# Project table of crystals of space group C2/m that contain cobalt with maximum atomic spin moment, degree of spin polarisation near the Fermi level and density of states near the Fermi level

Below are calculated maximum atomic spin moment, degree of spin polarisation near the Fermi level and density of states near the Fermi level for 9 crystals of space group C2/m that contain cobalt. The method throughout is PBE, and the code is SIESTA. The atomic positions and cell shapes used here were obtained earlier with PBEsol. We list the mean atomic mass for reference only, since it comes from the formula and not from the calculations.

| crystal | mean atomic mass (u) | max. spin moment of an atom (μB) | degree of spin polarisation (%) | DOS within 0.2 eV of the Fermi level (states/eV per atom) |
|---|---|---|---|---|
| FeCo2Ni2 | 58.2 | 2.60 | 70.0 | 1.01 |
| Co5NiIr2 | 92.2 | 1.79 | 36.2 | 1.21 |
| Co6Ir | 78.0 | 1.71 | 48.1 | 1.27 |
| FeCo4 | 58.3 | 2.59 | 68.3 | 0.95 |
| ZrVCo4Si4 | 49.0 | 0.98 | 11.5 | 0.59 |
| Co3Cu2 | 60.8 | 1.61 | 68.5 | 0.99 |
| AlCo2Ni | 50.9 | 1.29 | 61.3 | 1.25 |
| Co3NiIr2 | 103.3 | 1.63 | 18.4 | 1.29 |
| CoPt2Rh | 138.0 | 1.99 | 18.9 | 1.36 |

The highest density of states near the Fermi level belongs to CoPt2Rh, with 1.36 states/eV per atom, and the lowest density of states near the Fermi level to ZrVCo4Si4, with 0.59 states/eV per atom. Where the density of states near the Fermi level is higher, the mean atomic mass is usually higher too. Take AlCo2Ni (density of states near the Fermi level 1.25 states/eV per atom, mean atomic mass 50.9 u) and Co3Cu2 (density of states near the Fermi level 0.99 states/eV per atom, mean atomic mass 60.8 u). The first has the higher density of states near the Fermi level, but its mean atomic mass is lower, which goes against the trend. For the 3 entries that contain iridium, the mean density of states near the Fermi level comes to 1.26 states/eV per atom. For all other entries it is 1.02 states/eV per atom.